## Minimum direct gaps for crystals of three elements

The minimum direct gaps of 8 crystals of three elements in this table come from PBE calculations in CP2K. The crystal structures were relaxed beforehand with PBEsol. The mean atomic mass is not a calculated result. It follows from the formula.

| crystal | structure | mean atomic mass (u) | minimum direct gap (eV) |
|---|---|---|---|
| ZrSi3O8 | Pm | 25.3 | 4.020 |
| Sc2AlN3 | C2/c | 26.5 | 1.559 |
| ScAlN2 | C2/m | 25.0 | 2.524 |
| HfSiO4 | P6_3mc | 45.1 | 4.803 |
| Si3SnO8 | P3 | 27.6 | 3.639 |
| LuHO2 | Pa-3 | 52.0 | 4.886 |
| W3TeO12 | Pmm2 | 54.4 | 1.469 |
| Sc2ZnO4 | spinel | 31.3 | 3.071 |

Minimum direct gap ranges from 1.469 eV for W3TeO12 to 4.886 eV for LuHO2. Between the mean atomic mass and the minimum direct gap of these crystals no clear connection appears. Averaged over the 3 crystals that contain silicon, the minimum direct gap is 4.154 eV. The remaining crystals average 2.702 eV. ZrSi3O8 and ScAlN2 match in mean atomic mass (25.3 u against 25.0 u) but not in minimum direct gap (4.020 eV against 2.524 eV).